**Calculated Poisson's ratio, longitudinal speed of sound and mean nearest-neighbour distance of crystals that contain antimony**

In the table, 10 crystals that contain antimony are listed together with their Poisson's ratio, longitudinal speed of sound and mean nearest-neighbour distance, obtained from SG4 calculations performed in VASP 6.6.1.

| crystal | Poisson's ratio | longitudinal speed of sound (km/s) | mean nearest-neighbour distance (Å) |
|---|---|---|---|
| InSb (zinc blende) | 0.2985 | 3.50 | 2.82 |
| Ga2In5Sb7 (R3m) | 0.3008 | 3.57 | 2.75 |
| In4GeSb2Te (I-42m) | 0.3047 | 3.48 | 2.70 |
| In2SbAs (P-4m2) | 0.3058 | 3.71 | 2.70 |
| In2SbAs (Pmm2) | 0.3032 | 3.71 | 2.69 |
| In2SbAs (Pmn2_1) | 0.3032 | 3.71 | 2.68 |
| Ga3InSb4 (P-43m) | 0.2841 | 3.82 | 2.67 |
| GaHgSbTe (R3m) | 0.3063 | 3.27 | 2.67 |
| GaHgSbSe (R3m) | 0.3074 | 3.43 | 2.55 |
| Al4GaSb2As3 (I-4m2) | 0.2787 | 5.06 | 2.52 |

The mean nearest-neighbour distances range from 2.52 Å for Al4GaSb2As3 to 2.82 Å for InSb. Within this set, the longitudinal speed of sound cannot be inferred from the mean nearest-neighbour distance in any clear way. The calculations do not establish that every crystal listed can be made. Some of them are purely hypothetical.